Calculated formation energy and mean nearest-neighbour distance of crystals of space group Cmmm

Here I report calculated formation energy and mean nearest-neighbour distance for 9 crystals of space group Cmmm. All values come from PBEsol calculations carried out in VASP 6.6.1.

| crystal | formation energy (eV/atom) | mean nearest-neighbour distance (Å) |
|---|---|---|
| MgZn3O4 | −1.744 | 2.120 |
| InAsO4 | −1.373 | 1.889 |
| WSO2 | −1.235 | 2.013 |
| W2MoS6O3 | −0.747 | 2.114 |
| ZrHf7Si8 | −0.552 | 2.719 |
| Cd3HgS4 | −0.413 | 2.585 |
| LaGaInCo | −0.384 | 2.628 |
| Ni3PtSi4 | −0.353 | 2.454 |
| TiTa | 0.058 | 2.806 |

In general, the mean nearest-neighbour distance is larger where the formation energy is higher, although the trend is not strict. An exception is found for Ni3PtSi4 and ZrHf7Si8: the formation energy of Ni3PtSi4 is higher (−0.353 eV/atom against −0.552 eV/atom), yet its mean nearest-neighbour distance is smaller (2.454 Å against 2.719 Å).

WSO2 is a further exception: its formation energy is higher than that of MgZn3O4 (−1.235 eV/atom against −1.744 eV/atom), yet its mean nearest-neighbour distance is smaller than that of MgZn3O4 (2.013 Å against 2.120 Å). TiTa shows the highest formation energy in the table, 0.058 eV/atom, while MgZn3O4 shows the lowest, −1.744 eV/atom.